The table below gives calculated transverse speed of sound, elastic constant C44, Young's modulus and band gap for 15 crystals of three elements, obtained with AM05 as implemented in SIESTA 5.4.2.

```
crystal,structure,transverse speed of sound (km/s),C44 (GPa),Young's modulus (GPa),band gap (eV)
Ta3MoC4,Pm-3m,4.14,176.8,561,0.000
Zr2BC,R-3m,4.32,153.8,295,0.000
SrTiO3,cubic perovskite,4.85,117.9,298,1.796
TaNiSi,half-Heusler,2.84,82.4,217,0.000
Ga2SbP,P-4m2,2.82,47.1,97,0.169
GaIn3P4,P-43m,2.81,47.0,92,0.874
GaCuO2,R-3m,3.10,27.6,160,0.886
BaMg2Bi2,P-3m1,1.95,25.2,56,0.583
Ba3GeO,Pm-3m,2.23,25.0,66,0.000
LiBiF6,R-3,1.94,23.9,50,2.176
NbCu3Se4,P-43m,2.02,18.3,55,1.412
InCuO2,R-3m,2.23,12.5,86,0.292
MgCd2Te3,P6_3mc,1.56,9.9,33,1.185
Cs2CrF6,Fm-3m,1.07,3.8,12,0.000
AgAu3O2,R-3m,0.92,2.2,28,0.752
```

Ta3MoC4 has the highest elastic constant C44 of all entries, at 176.8 GPa. At the other end is AgAu3O2, with 2.2 GPa. On the whole, Young's modulus and elastic constant C44 rise together: where the Young's modulus is higher, the elastic constant C44 tends to be higher as well. The trend does not hold for InCuO2 and BaMg2Bi2. Although InCuO2 has the higher Young's modulus of the two (86 GPa versus 56 GPa), its elastic constant C44 of 12.5 GPa is lower than that of BaMg2Bi2 (25.2 GPa).